### Calculated maximum atomic spin moments of crystals that contain oxygen

Collected here are the maximum atomic spin moments of 10 crystals that contain oxygen, as obtained from r2SCAN calculations in VASP. Relaxed structures were taken from a prior step with PBE+U. Derived from the formula alone, the mean atomic mass is not a calculated result.

```
crystal       structure  mean atomic mass (u)  max. spin moment of an atom (μB)
CaTi2Mn2O9         Pmmn                    28                              2.79
Mn5Zn3Ni4O16      P-4m2                    34                              4.32
BaLuNi2O5        P4/mmm                    57                              1.34
MnNi5O8           F-43m                    34                              3.57
CaLi2V2O7          Cmcm                    22                              0.00
Ta2VZn2O8          C2/c                    52                              2.56
Li2Mn6HgO12         P-3                    35                              3.49
Rb2V2OF10          P2/c                    32                              0.00
Cr4CdO7            C2/c                    36                              2.94
TiZnCoO4         P4_122                    34                              2.66
```

Taken on their own, the 3 crystals that contain vanadium give a mean maximum atomic spin moment of 0.85 μB, against 3.02 μB for the rest. Judging from these values, maximum atomic spin moment and mean atomic mass are not related in any evident manner.